Defect formation energy and maximum shift of a host atom of point defects in crystals that contain cadmium

The values of defect formation energy and maximum shift of a host atom in this table are calculated, not measured. They come from SevenNet-0 runs in SevenNet 0.13.0 for 8 point defects in crystals that contain cadmium.

```
crystal,crystal structure,defect,defect formation energy (eV),max. shift of a host atom (Å)
Ga2CdO4,spinel,"Cd-on-Ga antisite, cell of 28 atoms",3.134,0.30
ZnCd3S4,Cm,"Zn-on-Cd antisite (site 1 of 3), cell of 32 atoms",-0.260,0.18
CsCd4As3,R-3m,"Cs vacancy, cell of 31 atoms",1.583,0.16
Zn6CdO7,C2/m,"O vacancy (site 2 of 4), cell of 41 atoms",3.841,0.63
CdHg2Te2Se,P3m1,"Te-on-Se antisite, cell of 24 atoms",0.153,0.13
CdF2,fluorite,"Cu interstitial, cell of 25 atoms",2.221,0.09
Mg2CdO3,I-4m2,"Mg vacancy, cell of 29 atoms",7.755,0.42
CdO,zinc blende,"O vacancy, cell of 31 atoms",2.550,0.17
```

The maximum shift of a host atom is largest for the O vacancy in Zn6CdO7, with 0.63 Å. It is smallest for the Cu interstitial in CdF2, with 0.09 Å. Sorting by defect formation energy roughly sorts by maximum shift of a host atom in the same direction. The match is not exact. The Cu interstitial in CdF2 and the Zn-on-Cd antisite in ZnCd3S4 do not fit the tendency. The defect formation energy is 2.221 eV for the Cu interstitial in CdF2 and -0.260 eV for the Zn-on-Cd antisite in ZnCd3S4. The maximum shift of a host atom is 0.09 Å for the Cu interstitial in CdF2 and 0.18 Å for the Zn-on-Cd antisite in ZnCd3S4, so the maximum shift of a host atom of the Cu interstitial in CdF2 is smaller. Averaged over the 4 crystals that contain oxygen, the maximum shift of a host atom is 0.38 Å. Averaged over all others, it is 0.14 Å.